## Crystals of space group R3m: effective hole mass and band gap

The table lists the effective hole mass and band gap of 6 crystals of space group R3m, calculated with PBE in GPAW 26.7.0. No calculation is involved in the mean atomic mass, which follows from the composition given by the formula.

| crystal | mean atomic mass (u) | hole mass (mₑ) | band gap (eV) |
|---|---|---|---|
| ScBiO3 | 60 | 1.7 | 2.9 |
| ZrHfGeSnO6 | 56 | 1.2 | 3.2 |
| Tl3BiSe3 | 151 | 0.9 | 1.0 |
| ScTaPd2Ge2 | 97 | 0.8 | 0.6 |
| MgPbS2 | 74 | 0.8 | 1.3 |
| LiInS2 | 46 | 0.8 | 0.7 |

As a rule, a larger band gap goes with a larger effective hole mass, though not in every case. The tendency does not hold for ZrHfGeSnO6 and ScBiO3. The band gap of ZrHfGeSnO6, 3.2 eV, is larger than that of ScBiO3, 2.9 eV, but its effective hole mass, 1.2 mₑ, is smaller than the 1.7 mₑ of ScBiO3.